### Shear modulus, maximum zone-centre phonon frequency without LO shift and elastic constant C11 across a set of crystals that contain cobalt

We have now calculated the shear modulus, maximum zone-centre phonon frequency without LO shift and elastic constant C11 for 14 crystals that contain cobalt, using PET-OMat-S in UPET, and the results are collected in the table.

```
crystal      structure  shear modulus (GPa)  max. phonon at Γ, no LO shift (cm⁻¹)  C11 (GPa)
TiNbAl2Co4        R-3m               107.12                                322.94      322.2
Co3Ni2Ru          P3m1                97.10                                284.37      345.7
AlInCo6N2       P4/mmm                86.30                                637.37      323.8
Fe6CoPt           R-3m                79.51                                259.62      290.6
Co10NiAg          P3m1                76.34                                289.96      299.5
Co3Cu3Pt2         P4mm                73.46                                243.98      233.7
CoCu           WC type                65.52                                262.31      290.4
Co2IrSi6         P-3m1                53.50                                360.49      203.9
Al3CoPt4          P3m1                52.15                                373.44      213.4
Fe2Co3Au3         P4mm                48.53                                230.74      201.9
Al6Co2AgIr3      P-3m1                47.59                                341.18      289.4
CoAuSn2          P-3m1                37.26                                208.60      132.2
CoPtSi2Ge2        R-3m                32.08                                297.51      168.1
Cs2NaCoF6        Fm-3m                16.20                                454.29       48.6
```

None of the other crystals reaches the maximum zone-centre phonon frequency without LO shift of AlInCo6N2, which is 637.37 cm⁻¹, and none goes below that of CoAuSn2, which is 208.60 cm⁻¹. Across these crystals, the elastic constant C11 does not follow the maximum zone-centre phonon frequency without LO shift in any obvious direction. If we take only the 4 crystals that contain aluminium, their mean maximum zone-centre phonon frequency without LO shift is 418.73 cm⁻¹, while the rest of the table averages 289.19 cm⁻¹. As a caveat, this kind of calculation does not show which of these crystals can be made, and some exist only on paper.